This table gives calculated values of lattice parameter b and lattice parameter a for 9 crystals of space group P2_1/m that contain sulfur. The calculations were done with PET-OMAD-S in UPET 0.3.1.

| crystal | b (Å) | a (Å) |
|---|---|---|
| Pt2TeS | 3.791 | 6.58 |
| ZrTiS4 | 3.615 | 6.41 |
| AgBi2S3Cl | 3.976 | 7.65 |
| In6S7 | 3.879 | 9.05 |
| Mo2SbS2 | 3.165 | 6.54 |
| ZrHfS4 | 3.715 | 6.52 |
| InBiS2 | 3.871 | 6.49 |
| BaCSNCl | 4.580 | 5.82 |
| NbMoS3 | 3.220 | 6.18 |

In this table, the lattice parameter b and the lattice parameter a show no clear relation to each other. The lattice parameter a ranges from 5.82 Å for BaCSNCl up to 9.05 Å for In6S7. The lattice parameter b of In6S7 is 3.879 Å, very close to the 3.871 Å of InBiS2. Their lattice parameter a, on the other hand, is quite different, at 9.05 Å and 6.49 Å.